## Point defects in crystals that contain oxygen: defect formation energy and gap between filled and empty levels

GPAW calculations with PBE gave the defect formation energy and gap between filled and empty levels of the 16 point defects in crystals that contain oxygen set out in the table.

```json
[
  {"crystal": "LuYTa2O8", "crystal structure": "P2", "defect": "Ta vacancy (site 2 of 2), cell of 23 atoms", "defect formation energy (eV)": 14.93, "gap between filled and empty levels (eV)": 0.244},
  {"crystal": "WMoO6", "crystal structure": "P4mm", "defect": "O vacancy (next to 1 W), −1.5% biaxial strain in the (001) plane, cell of 31 atoms", "defect formation energy (eV)": 3.05, "gap between filled and empty levels (eV)": 0.000},
  {"crystal": "InCuO2", "crystal structure": "R-3m", "defect": "Cu interstitial, −2% biaxial strain in the (0001) plane, cell of 29 atoms", "defect formation energy (eV)": 2.23, "gap between filled and empty levels (eV)": 0.000},
  {"crystal": "PbGeO3", "crystal structure": "R3c", "defect": "Ge-on-Pb antisite, cell of 30 atoms", "defect formation energy (eV)": 0.64, "gap between filled and empty levels (eV)": 0.000},
  {"crystal": "MgZnO2", "crystal structure": "R3m", "defect": "Mg vacancy, cell of 27 atoms", "defect formation energy (eV)": 8.16, "gap between filled and empty levels (eV)": 0.000},
  {"crystal": "MnCO3", "crystal structure": "R-3c", "defect": "C vacancy, cell of 39 atoms", "defect formation energy (eV)": 3.34, "gap between filled and empty levels (eV)": 0.000},
  {"crystal": "TaNbO5", "crystal structure": "P2_1/m", "defect": "Ta-on-Nb antisite, cell of 28 atoms", "defect formation energy (eV)": -0.46, "gap between filled and empty levels (eV)": 1.994},
  {"crystal": "ZnCdSn2O6", "crystal structure": "R3", "defect": "Sn vacancy (site 2 of 2), cell of 39 atoms", "defect formation energy (eV)": 9.54, "gap between filled and empty levels (eV)": 0.000},
  {"crystal": "ScAlBi2O6", "crystal structure": "R3", "defect": "O vacancy (next to 1 Al), cell of 29 atoms", "defect formation energy (eV)": 4.41, "gap between filled and empty levels (eV)": 1.102},
  {"crystal": "Cs2O", "crystal structure": "R-3m", "defect": "Cs vacancy, cell of 35 atoms", "defect formation energy (eV)": 0.38, "gap between filled and empty levels (eV)": 0.000},
  {"crystal": "ZnCdGe2O6", "crystal structure": "R3", "defect": "Cd-on-Zn antisite, cell of 40 atoms", "defect formation energy (eV)": 0.65, "gap between filled and empty levels (eV)": 1.726},
  {"crystal": "SiO2", "crystal structure": "I-42d", "defect": "Cu interstitial, +1% biaxial strain in the (001) plane, cell of 25 atoms", "defect formation energy (eV)": 3.85, "gap between filled and empty levels (eV)": 0.000},
  {"crystal": "BaZrO3", "crystal structure": "Cmmm", "defect": "Ba-on-Zr antisite, +0.8% biaxial strain in the (110) plane, cell of 30 atoms", "defect formation energy (eV)": 9.27, "gap between filled and empty levels (eV)": 3.213},
  {"crystal": "GeO2", "crystal structure": "P4_2/mnm", "defect": "Ge vacancy, cell of 23 atoms", "defect formation energy (eV)": 6.22, "gap between filled and empty levels (eV)": 0.000},
  {"crystal": "Bi2SeO2", "crystal structure": "I4/mmm", "defect": "Se vacancy, cell of 24 atoms", "defect formation energy (eV)": 2.51, "gap between filled and empty levels (eV)": 0.000},
  {"crystal": "MgZn3O4", "crystal structure": "I-42m", "defect": "O vacancy, cell of 31 atoms", "defect formation energy (eV)": 4.13, "gap between filled and empty levels (eV)": 1.310}
]
```

Of the crystals listed, the Ta vacancy in LuYTa2O8 has the highest defect formation energy, at 14.93 eV, whilst the Ta-on-Nb antisite in TaNbO5 has the lowest, at -0.46 eV. Gap between filled and empty levels and defect formation energy do not appear to be connected in any clear way across these crystals.

All defects are taken as neutral. Defect energies refer to exchange of atoms with the pure elements.